The elastic constant C12, Young's modulus and mean nearest-neighbour distance of crystals that contain aluminium

Here are 16 crystals that contain aluminium with their elastic constant C12, Young's modulus and mean nearest-neighbour distance. None of these numbers were measured. They come from PET-OMat-S calculations run in UPET. One caution applies. Some of these crystals exist only on paper, and calculations like these do not reveal which ones can be made.

```
crystal,structure,C12 (GPa),Young's modulus (GPa),mean nearest-neighbour distance (Å)
La3Al,Cu3Au type,28.01,47,3.5199
AlPbAsSe,P4/mmm,50.01,72,2.8578
AlPt,P2_13,131.47,195,2.6244
AlCu2Ag,P-3m1,98.26,92,2.6150
Al2Ga2Sb3As,R3m,30.07,76,2.6121
YAl2SiGe,P-3m1,43.28,102,2.6070
AlP,rock salt,44.37,136,2.5313
AlNiAg,I4mm,114.80,113,2.5304
Al3NiPd,P3m1,86.97,180,2.4862
AlGa4As3P2,I-4m2,22.42,103,2.4333
AlB2Sb2As,P3m1,43.56,146,2.2528
Sc2AlN3,I4/mmm,52.24,365,2.1000
Ti2AlN3,P-3m1,154.44,431,2.0685
AlFe3B,Pm-3m,58.52,245,2.0598
ZnAl3C3,R3m,127.02,188,2.0004
ScAlO3,cubic perovskite,117.62,315,1.9737
```

In most cases, the crystal with the higher Young's modulus also has the higher elastic constant C12. AlB2Sb2As and AlCu2Ag go against the trend. The Young's modulus is 146 GPa for AlB2Sb2As and 92 GPa for AlCu2Ag. But the elastic constant C12 is 43.56 GPa for AlB2Sb2As and 98.26 GPa for AlCu2Ag, so it is lower for AlB2Sb2As. Likewise, compare AlGa4As3P2 with AlPbAsSe. The Young's modulus is 103 GPa for AlGa4As3P2 and 72 GPa for AlPbAsSe. The elastic constant C12 is 22.42 GPa for AlGa4As3P2 and 50.01 GPa for AlPbAsSe. Here the crystal with the higher Young's modulus has the elastic constant C12 that is lower.